Comparing band gap, maximum zone-centre phonon frequency without LO shift, minimum optical phonon frequency and lattice thermal conductivity at 300 K across crystals that contain sulfur

The table lists the band gap, maximum zone-centre phonon frequency without LO shift, minimum optical phonon frequency and lattice thermal conductivity at 300 K of 7 crystals that contain sulfur. All values were calculated with r2SCAN in the unnamed code.

```
crystal    structure  band gap (eV)  max. phonon at Γ, no LO shift (cm⁻¹)  min. optical phonon at Γ (cm⁻¹)  lattice thermal conductivity at 300 K (W/(m K))
Zn4SeS3         Pmm2           2.35                                 328.8                               70                                             19.7
Cu2ZnSnS4      P-42c           0.45                                 356.8                               67                                              9.2
Sr3SeS2        P-3m1           2.74                                 258.8                               84                                              7.0
Mg5CdS6         C2/m           2.65                                 337.7                              103                                              4.6
Ba3SeS2        P-3m1           2.45                                 230.9                               62                                              4.3
Cd3HgS4         P3m1           0.95                                 293.4                               25                                              3.0
In2S3         I4_1md           2.29                                 352.9                               38                                              2.2
```

- In most cases, a larger band gap goes with a higher minimum optical phonon frequency. There may be exceptions.
- In2S3 does not fit the trend when compared with Cu2ZnSnS4. It has the larger band gap of the two (2.29 eV and 0.45 eV). However, its minimum optical phonon frequency is lower (38 cm⁻¹ and 67 cm⁻¹).
- Sr3SeS2 has the largest band gap in the table, at 2.74 eV. Cu2ZnSnS4 has the smallest band gap, at 0.45 eV.
- We split the table into two groups. The 3 crystals that contain selenium have a mean band gap of 2.51 eV. The others average 1.58 eV.